Data on crystals of space group Pmmm that contain boron: density and lattice parameter a

The density and lattice parameter a of the 14 crystals of space group Pmmm that contain boron in the following table are calculated values, obtained with PBEsol as implemented in VASP. These results say nothing about whether each of the crystals can be made, and several exist only on paper.

```
crystal    density (g/cm³)  a (Å)
MgAl3B8              3.086   3.27
YTaB4                8.532   3.14
CdSnB4               6.660   3.14
ZnPbB4               7.695   3.14
Zr2NbMoB8            6.719   3.12
Hf2TaNbB8           10.582   3.11
Zr2TiMoB8            6.178   3.10
CdGeB4               6.008   3.10
HfMoB4               9.601   3.08
CdSiB4               5.090   3.07
MgTiB4               3.615   3.05
TaMoB4              10.003   3.05
YSc2BN4              4.742   3.01
MnCrB4               5.652   2.88
```

Among the entries, Hf2TaNbB8 has the highest density at 10.582 g/cm³, while MgAl3B8 has the lowest, at 3.086 g/cm³. The lattice parameter a and the density show no clear relation to each other in this table. For the 3 crystals that contain tantalum, the mean density comes to 9.706 g/cm³, and for the others to 5.913 g/cm³.